For 10 crystals that contain lead, the mean nearest-neighbour distance, formation energy and density were calculated with PBEsol using VASP 6.6.1, and the results are collected in the table. The mean atomic mass was taken from the chemical formula and was not calculated.

```
crystal       structure  mean nearest-neighbour distance (Å)  formation energy (eV/atom)  mean atomic mass (u)  density (g/cm³)
CsKPb2Cl6        P4/mmm                                3.025                     -1.4850                  79.9             3.77
Ca2TiPbO6          I4/m                                2.061                     -2.4755                  43.1             5.75
Ba2CaPbO         P4/mmm                                2.803                     -1.4294                 107.6             6.11
SnPb3S4            Cmmm                                2.915                     -0.5246                 108.6             7.15
SnPb2SeS2          I4mm                                2.891                     -0.5002                 112.7             7.20
KPb2IO6           Fm-3m                                2.148                     -0.9438                  67.6             7.45
SrTaPbBiO6         Amm2                                2.075                     -2.0960                  78.1             7.83
SnPb4Se4S          C2/m                                2.972                     -0.5205                 129.5             7.85
Sn2Pb4Sb2O13       Imm2                                2.080                     -1.5451                  72.3             8.44
ZrSiPb2O6          P4mm                                2.024                     -2.2449                  63.0             8.46
```

The mean atomic mass and the mean nearest-neighbour distance mostly rose together: crystals with a higher mean atomic mass generally showed a larger mean nearest-neighbour distance. SnPb2SeS2 did not follow this tendency. Its mean atomic mass was higher than that of CsKPb2Cl6 (112.7 u against 79.9 u), yet its mean nearest-neighbour distance was smaller, at 2.891 Å against 3.025 Å. In this set, the mean nearest-neighbour distance was largest for CsKPb2Cl6, with 3.025 Å, and smallest for ZrSiPb2O6, with 2.024 Å.